# Computed formation energy and lattice parameter a across crystals of space group P3m1 that contain hydrogen

Below are the calculated formation energy and lattice parameter a of 8 crystals of space group P3m1 that contain hydrogen. All values were obtained with PBE in Quantum ESPRESSO.

| crystal | formation energy (eV/atom) | a (Å) |
|---|---|---|
| BaGaGeH | −0.5098 | 4.37 |
| ZnAg2GeH8 | 0.4017 | 4.74 |
| GaCdGeH | 0.2496 | 4.00 |
| CaGaGeH | −0.4348 | 4.15 |
| ZnAg2SiH8 | 0.3664 | 4.73 |
| ZnAg2SnH8 | 0.4638 | 4.78 |
| CaCdH2Cl2O2 | −1.6218 | 3.80 |
| SrGaGeH | −0.4852 | 4.25 |

Crystals with a larger lattice parameter a tend to have a higher formation energy. The tendency does not hold for BaGaGeH and GaCdGeH. Although BaGaGeH has the larger lattice parameter a, 4.37 Å compared with 4.00 Å, its formation energy of −0.5098 eV/atom is lower than the 0.2496 eV/atom of GaCdGeH.